### Point defects in crystals that contain sulfur compared by gap between filled and empty levels and maximum atomic spin moment

The table lists the gap between filled and empty levels and maximum atomic spin moment of 6 point defects in crystals that contain sulfur. All values were calculated with MS2 in VASP 6.6.1. The geometries used here come from an earlier relaxation with r2SCAN.

| crystal | crystal structure | defect | gap between filled and empty levels (eV) | max. spin moment of an atom (μB) |
|---|---|---|---|---|
| Cr2S3 | R-3 | Br-doped, cell of 30 atoms | 0.05 | 3.3 |
| FeS2 | Pa-3 | Fe vacancy, cell of 23 atoms | 0.02 | 0.3 |
| AlAgS2 | I-42d | Cd-doped, cell of 32 atoms | 0.00 | 0.1 |
| ReSeS | F-43m | Br-doped, cell of 24 atoms | 0.00 | 0.3 |
| MgS | rock salt | As-doped, cell of 54 atoms | 0.00 | 0.3 |
| ZrSnS4 | Imma | S vacancy (next to 1 Sn and 2 Zr), cell of 23 atoms | 0.16 | 0.0 |

These data show no clear trend of maximum atomic spin moment with gap between filled and empty levels. Br-doped Cr2S3 has the largest maximum atomic spin moment in the table, at 3.3 μB. The S vacancy in ZrSnS4 has the smallest, at 0.0 μB.